**Screening of films that contain zinc by surface energy and band gap**

The table below lists the surface energy and band gap of 9 films that contain zinc, all calculated with LDA in CP2K.

```
crystal          crystal structure    film  surface energy (J/m²)  band gap (eV)
HgZnTe2(11-20)                 R3m   6.7 Å                    0.3           1.23
ZnTe(110)              zinc blende  12.8 Å                    0.4           1.79
CdZnS2(11-20)                 P3m1   7.9 Å                    0.5           2.09
Zn3Hg2SeS4(010)               Imm2   5.9 Å                    0.5           1.07
CaZnBiF(100)                P4/nmm   6.3 Å                    0.6           0.00
ZnS(10-10)                  P6_3mc  10.9 Å                    1.0           0.92
MgZnO2(110)                 P4/mmm   6.4 Å                    1.0           1.14
ZnAg3(010)                    C2/m   5.7 Å                    1.3           0.00
Ca2ZnN2(100)                I4/mmm   7.1 Å                    1.5           0.00
```

Sorting the table by band gap shows that the surface energy mostly goes the other way, so a larger band gap tends to go with a lower surface energy. Not every crystal fits, though. CdZnS2(11-20) has a band gap of 2.09 eV against 1.23 eV for HgZnTe2(11-20), but its surface energy, at 0.5 J/m², is higher than the 0.3 J/m² of HgZnTe2(11-20).